# Calculated distance to the site's neighbours and substitution energy of point defects in crystals that contain carbon

This table holds distance to the site's neighbours and substitution energy for 10 point defects in crystals that contain carbon. The calculations used PET-OMat-S as implemented in UPET.

```
crystal    crystal structure                      defect  mean distance to neighbours (Å)  substitution energy (eV)
YNi2B2C               I4/mmm  La-doped, cell of 30 atoms                           2.6124                     0.617
ZrTa4C5                 R-3m  Cl-doped, cell of 40 atoms                           2.5178                     2.386
Ta2NbC3                 Immm   S-doped, cell of 30 atoms                           2.4823                     0.825
Ta2WMo2C5               P3m1  Bi-doped, cell of 40 atoms                           2.4256                     7.680
Hf3C2N                  Immm  Nb-doped, cell of 30 atoms                           2.3019                     1.260
TiW2CN2                P-6m2  Mo-doped, cell of 24 atoms                           2.1786                    −0.097
Ti2Si3C5                P3m1  Sc-doped, cell of 30 atoms                           2.1671                     1.162
Si4GeC3                P-43m  Ga-doped, cell of 32 atoms                           2.1650                     0.777
Ti2CN                   R-3m  Mn-doped, cell of 28 atoms                           2.1121                     2.887
CdCN2                   R-3m   B-doped, cell of 64 atoms                           1.3432                    −0.031
```

Sorted by distance to the site's neighbours, the crystals show no clear pattern in substitution energy. Crystals that contain tantalum (3 of them) average 3.630 eV in substitution energy, the rest 0.939 eV. We treat the defects as neutral. Atoms are exchanged with the pure elements.